# Computed density, band gap and mean nearest-neighbour distance for a set of crystals of space group R3

The table below lists the density, band gap and mean nearest-neighbour distance of 9 crystals of space group R3, calculated with optB88-vdW in VASP 6.6.1.

| crystal | density (g/cm³) | band gap (eV) | mean nearest-neighbour distance (Å) |
|---|---|---|---|
| TaWMoN3 | 13.227 | 0.000 | 2.2030 |
| Ru4Si3Ge | 8.424 | 0.152 | 2.4147 |
| Li2NbBiO6 | 5.710 | 1.393 | 2.0286 |
| LiNb2AgO6 | 5.511 | 2.065 | 1.9848 |
| Li2NbSbO6 | 4.733 | 2.900 | 1.9859 |
| NaLiNb2O6 | 4.416 | 3.081 | 1.9767 |
| KLiNb2O6 | 4.272 | 2.771 | 2.0077 |
| SiGe | 4.165 | 0.000 | 2.4450 |
| Li2NbPO6 | 4.034 | 3.214 | 1.8157 |

Crystals with a larger mean nearest-neighbour distance tend to have a smaller band gap. An exception is Ru4Si3Ge: its mean nearest-neighbour distance (2.4147 Å) is larger than that of TaWMoN3 (2.2030 Å), yet its band gap (0.152 eV) is larger than that of TaWMoN3 (0.000 eV). Comparable values of the mean nearest-neighbour distance (2.0286 Å for Li2NbBiO6, 2.0077 Å for KLiNb2O6) are accompanied by distinctly different values of the band gap (1.393 eV and 2.771 eV). Among the crystals considered, SiGe has the largest mean nearest-neighbour distance (2.4450 Å) and Li2NbPO6 the smallest (1.8157 Å).